Crystals that contain tin, calculated volume per atom and shear modulus

This memo covers 15 crystals that contain tin. Their volume per atom and shear modulus were calculated with CP2K 2026.2 using PBE+D3(BJ), and the results are tabulated below.

\begin{tabular}{lrrr}
\hline
crystal & structure & volume per atom (Å³) & shear modulus (GPa) \\
\hline
SnO2 & rutile & 12.6 & 75.7 \\
ZnSnN2 & R3m & 13.9 & 58.7 \\
SnC & rock salt & 14.1 & 92.0 \\
BaSnO3 & cubic perovskite & 14.7 & 92.0 \\
Sn3N4 & P6\_3/m & 16.9 & 28.7 \\
MgCuSn & half-Heusler & 19.9 & 42.8 \\
Sn4AsP3 & Pm-3m & 22.1 & 42.8 \\
RbKSn2O3 & R-3m & 22.7 & 19.0 \\
Sn2AsP & P4/mmm & 22.7 & 41.3 \\
Sn2SeS3 & P3m1 & 23.2 & 23.1 \\
Sn2P & I4\_1/amd & 23.5 & 29.5 \\
SnS2 & Fd-3m & 23.5 & 27.9 \\
GeSnS4 & I4\_1/a & 23.6 & 17.2 \\
GeSn2Se6 & C2/m & 24.5 & 17.7 \\
CdSnAsP & R3m & 27.3 & 20.3 \\
\hline
\end{tabular}

Although the volume per atom of ZnSnN2 (13.9 Å³) is close to that of SnC (14.1 Å³), their shear moduli differ markedly: 58.7 GPa against 92.0 GPa. Crystals whose volume per atom is larger mostly show a lower shear modulus.

This does not hold for every pair. Sn2P has the larger volume per atom (23.5 Å³ against 22.7 Å³ for RbKSn2O3), yet its shear modulus is higher: 29.5 GPa against 19.0 GPa. Averaged over the 3 crystals that contain oxygen, the shear modulus is 62.2 GPa. For the others the mean is 36.8 GPa.